## Calculated outward shift of the neighbours and gap between filled and empty levels for sulfur vacancies in crystals that contain sulfur

I ran PBE+D3(BJ) calculations in VASP 6.6.1 for 16 sulfur vacancies in crystals that contain sulfur, and the table gives their outward shift of the neighbours and gap between filled and empty levels.

| crystal | crystal structure | defect | mean outward shift of neighbours (Å) | gap between filled and empty levels (eV) |
|---|---|---|---|---|
| In4Te2SeS | P3m1 | S vacancy, cell of 31 atoms | −0.305 | 0.28 |
| GaInS2 | P-6m2 | S vacancy (next to 3 In), cell of 31 atoms | −0.230 | 0.64 |
| Ga3InSe3S | P3m1 | S vacancy, cell of 31 atoms | −0.112 | 0.19 |
| WMoSe3S | P3m1 | S vacancy, cell of 23 atoms | −0.047 | 0.47 |
| W3MoSe5S3 | P3m1 | S vacancy (site 2 of 3), cell of 35 atoms | −0.040 | 0.53 |
| WMoS4 | R3m | S vacancy (site 3 of 4), cell of 23 atoms | −0.039 | 0.42 |
| W4Te3S5 | Pm | S vacancy (site 1 of 5), cell of 23 atoms | −0.033 | 0.00 |
| W2Mo2Se3S5 | P3m1 | S vacancy (site 5 of 5), cell of 35 atoms | −0.029 | 0.49 |
| WMo3Se2S6 | Cm | S vacancy (site 3 of 6), cell of 23 atoms | −0.025 | 0.17 |
| WMoTeS3 | P3m1 | S vacancy (site 6 of 6), cell of 47 atoms | −0.017 | 0.00 |
| Mo2TeS3 | P3m1 | S vacancy (site 2 of 3), cell of 23 atoms | −0.015 | 0.00 |
| W2Mo2Se5S3 | P3m1 | S vacancy (site 3 of 3), cell of 35 atoms | 0.010 | 0.03 |
| Hf2Sn2Se5S3 | Pm | S vacancy (site 2 of 3), cell of 23 atoms | 0.071 | 0.00 |
| GeSeS | P3m1 | S vacancy (site 2 of 2), cell of 23 atoms | 0.088 | 0.00 |
| Hf3SeS5 | Cm | S vacancy (site 3 of 5), cell of 26 atoms | 0.312 | 0.00 |
| Ga4Te2SeS | P3m1 | S vacancy, cell of 31 atoms | 0.434 | 0.19 |

In this set, the S vacancy in Ga4Te2SeS has the largest outward shift of the neighbours and the S vacancy in In4Te2SeS the smallest outward shift of the neighbours, with values of 0.434 Å and −0.305 Å. The outward shift of the neighbours and the gap between filled and empty levels tend to move in opposite directions in this set. Against this trend, the S vacancy in Ga4Te2SeS has a gap between filled and empty levels of 0.19 eV, which is larger than the 0.00 eV of the S vacancy in W4Te3S5, although its outward shift of the neighbours of 0.434 Å is larger than the −0.033 Å of the S vacancy in W4Te3S5. The 3 crystals that contain indium have a mean outward shift of the neighbours of −0.216 Å, the others a mean of 0.052 Å.